Calculated values of volume per atom and density for crystals of space group Pmm2

For 7 crystals of space group Pmm2 I calculated the volume per atom and density with PET-OMat-S, running the calculations in UPET. The results are in the table that follows. Unlike the other columns, the mean atomic mass follows from the formula alone.

<table>
<tr><th>crystal</th><th>volume per atom (Å³)</th><th>density (g/cm³)</th><th>mean atomic mass (u)</th></tr>
<tr><td>AlIn3P4</td><td>24.852</td><td>4.14</td><td>61.9</td></tr>
<tr><td>Ga4As3P</td><td>23.042</td><td>4.82</td><td>66.8</td></tr>
<tr><td>Al4AsP3</td><td>21.501</td><td>2.66</td><td>34.5</td></tr>
<tr><td>ZrHf2Al</td><td>21.066</td><td>9.36</td><td>118.8</td></tr>
<tr><td>Ti3NbSi8</td><td>14.554</td><td>4.38</td><td>38.4</td></tr>
<tr><td>GaCu6Pb</td><td>14.197</td><td>9.62</td><td>82.3</td></tr>
<tr><td>RhRu5</td><td>13.804</td><td>12.19</td><td>101.4</td></tr>
</table>

I find the largest volume per atom for AlIn3P4, 24.852 Å³, and the smallest for RhRu5, 13.804 Å³. A higher density usually goes with a smaller volume per atom here.

AlIn3P4 and Al4AsP3 go against this: with 4.14 g/cm³ against 2.66 g/cm³, AlIn3P4 has the higher density, while its volume per atom (24.852 Å³) is larger than that of Al4AsP3 (21.501 Å³). The mean atomic mass explains why AlIn3P4 is denser than Al4AsP3 despite its larger volume per atom. It is 61.9 u for AlIn3P4 but only 34.5 u for Al4AsP3.